## Computed lattice parameters a for crystals with the rock-salt structure

Using MS2 in VASP, we calculated the lattice parameters a of 9 crystals with the rock-salt structure, and the results are listed below. For mean atomic mass, the formula is all that is needed, so this column is not a calculated property.

\begin{tabular}{lrr}
\hline
crystal & mean atomic mass (u) & a (Å) \\
\hline
PbTe & 167.40 & 6.45 \\
PbSe & 143.09 & 6.14 \\
SnTe & 123.16 & 6.29 \\
SnSb & 120.23 & 6.07 \\
PbS & 119.63 & 5.93 \\
SrTe & 107.61 & 6.70 \\
YAs & 81.91 & 5.80 \\
InN & 64.41 & 4.64 \\
VN & 32.47 & 4.10 \\
\hline
\end{tabular}

There is a general tendency for the mean atomic mass to be higher in crystals whose lattice parameter a is larger. Counterexample: SrTe, lattice parameter a 6.70 Å, mean atomic mass 107.61 u, against PbSe, lattice parameter a 6.14 Å, mean atomic mass 143.09 u. The lattice parameter a is larger for SrTe, the mean atomic mass lower. Splitting the table, the 3 entries that contain tellurium come out at a mean lattice parameter a of 6.48 Å, compared with 5.45 Å for the remainder.